### Point defects in crystals that contain rubidium: calculated maximum gap near the Fermi level and defect formation energy

We begin with a table of 11 point defects in crystals that contain rubidium. It shows the maximum gap near the Fermi level and defect formation energy of each crystal, calculated in Quantum ESPRESSO with PBEsol.

| crystal | crystal structure | defect | max. gap near the Fermi level (eV) | defect formation energy (eV) |
|---|---|---|---|---|
| RbMnSb | P4/nmm | H interstitial, −1.5% biaxial strain in the (001) plane, cell of 25 atoms | 0.3 | 0.406 |
| Rb2Ca2SbAs | P4mm | As-on-Sb antisite, +1.5% biaxial strain in the (001) plane, cell of 24 atoms | 1.3 | -0.108 |
| Rb2S | Pnma | S vacancy, cell of 23 atoms | 1.4 | 3.846 |
| RbMgH3 | cubic perovskite | Mg interstitial, cell of 41 atoms | 1.5 | 4.887 |
| RbCdF3 | cubic perovskite | Cd interstitial, cell of 41 atoms | 1.9 | 2.864 |
| CsRbSnI6 | F-43m | Cs-on-Rb antisite, cell of 36 atoms | 1.9 | -0.292 |
| Rb4TiSe4 | P-43m | Rb vacancy, cell of 35 atoms | 2.1 | 2.910 |
| RbNbO3 | Amm2 | Rb vacancy, cell of 29 atoms | 2.3 | 4.454 |
| CsRbH2 | Cmmm | Cs-on-Rb antisite, +1.2% biaxial strain in the (110) plane, cell of 32 atoms | 2.3 | -0.079 |
| CsRbKCrF6 | F-43m | Rb vacancy, cell of 39 atoms | 2.4 | 3.059 |
| RbBr | rock salt | Br interstitial, cell of 33 atoms | 3.6 | 1.355 |

The maximum gap near the Fermi level ranges from 0.3 eV for the H interstitial in RbMnSb to 3.6 eV for the Br interstitial in RbBr. In this table, defect formation energy and maximum gap near the Fermi level show no clear relation to each other.